Below are the band gap, surface energy, ionisation energy and electron affinity of 9 films that contain mercury, all calculated with PBEsol in Quantum ESPRESSO.

```
crystal            crystal structure   film  band gap (eV)  surface energy (J/m²)  ionisation energy (eV)  electron affinity (eV)
Cd2HgSe2S(100)                  Imm2  8.5 Å           1.05                   0.30                     5.6                     4.6
Hg3Te2Se(11-20)                 P3m1  4.5 Å           1.21                   0.13                     5.1                     3.9
MgHgO2(11-20)                   P3m1  8.4 Å           0.94                   0.60                     6.1                     5.1
Mg2Cd2HgS5(11-20)                R3m  4.1 Å           2.19                   0.39                     6.0                     3.8
ZnHgS2(11-20)                   P3m1  5.9 Å           1.80                   0.29                     6.0                     4.2
Zn2HgSeS2(100)                  Imm2  3.9 Å           1.98                   0.30                     5.8                     3.8
ZnCd2Hg2S5(100)                 Imm2  8.1 Å           1.13                   0.34                     5.7                     4.6
HgCdSe2(11-20)                  P3m1  8.7 Å           1.07                   0.23                     5.6                     4.5
Hg2TeSe(11-20)                   R3m  6.7 Å           0.65                   0.19                     5.1                     4.4
```

On the whole, the electron affinity falls as the band gap rises in this table. ZnCd2Hg2S5(100) doesn't follow this. Its band gap is larger than that of Hg2TeSe(11-20) (1.13 eV against 0.65 eV), yet its electron affinity, 4.6 eV, is larger than the 4.4 eV of Hg2TeSe(11-20).